### Table of degree of spin polarisation near the Fermi level, Fermi velocity and maximum atomic spin moment for crystals that contain cobalt

The table lists 9 crystals that contain cobalt with their degree of spin polarisation near the Fermi level, Fermi velocity and maximum atomic spin moment. Every value comes from my rev-vdW-DF2 calculations in VASP.

```
crystal             degree of spin polarisation (%)  mean Fermi velocity (×10⁵ m/s)  max. spin moment of an atom (μB)
HfCo (CsCl type)                                 14                            3.83                               0.4
CoO2 (Fmmm)                                      26                            2.20                               1.9
MnCo3 (Cu3Au type)                               35                            2.69                               2.2
Co2NF (R3m)                                       2                            2.17                               1.9
CoRu2Sn (Heusler)                                18                            1.92                               1.7
FeCo3 (Cu3Au type)                               56                            3.11                               2.5
AlCo (R-3m)                                      23                            3.53                               0.6
Co2SeS (P4mm)                                    25                            2.33                               0.2
FeCo3 (Pmm2)                                     48                            2.18                               2.4
```

FeCo3 (Cu3Au type) comes out on top in maximum atomic spin moment at 2.5 μB, while Co2SeS sits at the bottom with 0.2 μB. There is a loose tendency for crystals with a higher degree of spin polarisation near the Fermi level to have a larger maximum atomic spin moment too. An exception I noticed is Co2SeS: its degree of spin polarisation near the Fermi level of 25 % is above the 2 % of Co2NF, but its maximum atomic spin moment, 0.2 μB, is smaller than the 1.9 μB I get for Co2NF.